Calculated maximum gap near the Fermi level and defect formation energy are given for 8 point defects in crystals that contain selenium. The calculations used PBEsol and were run in Quantum ESPRESSO 7.5.

| crystal | crystal structure | defect | max. gap near the Fermi level (eV) | defect formation energy (eV) |
|---|---|---|---|---|
| ZnBeSe2 | P3m1 | Zn vacancy, cell of 35 atoms | 2.1 | 2.82 |
| NaCrSe2 | R-3m | Cr vacancy, cell of 27 atoms | 0.6 | 2.70 |
| Cd3Te2Se | P3m1 | Te vacancy (site 2 of 4), cell of 35 atoms | 0.5 | 2.36 |
| Sc2GeTe3Se | Imm2 | Te vacancy (site 1 of 3), cell of 34 atoms | 0.3 | 2.05 |
| Cd2SeS | P-4m2 | S-on-Se antisite, +1.5% biaxial strain in the (001) plane, cell of 32 atoms | 0.6 | −0.13 |
| Zn4TeSe2S | P-42m | S-on-Se antisite, cell of 32 atoms | 1.0 | −0.22 |
| Zn2SeS | R3m | S-on-Se antisite, cell of 28 atoms | 1.5 | −0.36 |
| Zn3Cd3SeS5 | P3m1 | Zn-on-Cd antisite (site 3 of 3), cell of 36 atoms | 0.5 | −0.46 |

The maximum gap near the Fermi level ranges from 0.3 eV for the Te vacancy in Sc2GeTe3Se to 2.1 eV for the Zn vacancy in ZnBeSe2. No clear relation between the defect formation energy and the maximum gap near the Fermi level is apparent in this table. For the 4 crystals in the table that contain zinc, the maximum gap near the Fermi level averages 1.3 eV. The remaining crystals average 0.5 eV. The defects carry no charge, and the atoms added or removed are exchanged with the pure elements.